Calculations with MACE-MPA-0+D3(BJ) in MACE 0.3.16 gave the longitudinal speed of sound and bulk modulus of 7 crystals of four elements, which are collected in this table. These calculations did not establish that all of the crystals can be made. Some of them have been described only on paper.

| crystal | structure | longitudinal speed of sound (km/s) | bulk modulus (GPa) |
|---|---|---|---|
| La2ScAlO6 | R-3 | 6.83 | 181.9 |
| Sc2AlInO6 | R3 | 7.79 | 180.8 |
| BaSrAs4O12 | P2/m | 6.09 | 111.7 |
| ZrHfTi2S8 | Pm | 5.24 | 81.0 |
| Zn2Cd2TeSe3 | R3m | 3.48 | 47.6 |
| Zn3Hg3Te5Se | P3m1 | 3.13 | 46.7 |
| NaLiIn2Se4 | I-4 | 3.34 | 34.6 |

Where the longitudinal speed of sound was higher, the bulk modulus was usually higher too. The tendency did not hold for Sc2AlInO6 and La2ScAlO6. Sc2AlInO6 had a longitudinal speed of sound of 7.79 km/s and a bulk modulus of 180.8 GPa, while La2ScAlO6 had 6.83 km/s and 181.9 GPa, so the higher longitudinal speed of sound came with the lower bulk modulus. Averaged over the 3 crystals that contain oxygen, the bulk modulus was 158.1 GPa. For the rest it was 52.5 GPa.